We calculated the volume per atom and density of 8 crystals of two elements with optB86b-vdW, using VASP 6.6.1, and collect the values below. The mean atomic mass column is computed from the chemical formula alone.

| crystal | volume per atom (Å³) | density (g/cm³) | mean atomic mass (u) |
|---|---|---|---|
| HgS (zinc blende) | 26.32 | 7.339 | 116.33 |
| SnSe (Pnma) | 27.02 | 6.074 | 98.84 |
| MgI2 (CdI2 type) | 34.12 | 4.512 | 92.70 |
| TaS2 (CdI2 type) | 19.20 | 7.065 | 81.69 |
| HfS2 (CdI2 type) | 22.02 | 6.098 | 80.87 |
| GeSe (R3m) | 22.99 | 5.475 | 75.80 |
| CdO (rock salt) | 13.28 | 8.028 | 64.20 |
| BaO2 (I4/mmm) | 16.80 | 5.579 | 56.44 |

In most pairs of crystals, the one with the larger volume per atom also has the higher mean atomic mass. An exception appears between MgI2 (volume per atom 34.12 Å³, mean atomic mass 92.70 u) and HgS (volume per atom 26.32 Å³, mean atomic mass 116.33 u). The volume per atom is larger for MgI2, but its mean atomic mass is lower. The volume per atom is largest for MgI2 at 34.12 Å³ and smallest for CdO at 13.28 Å³.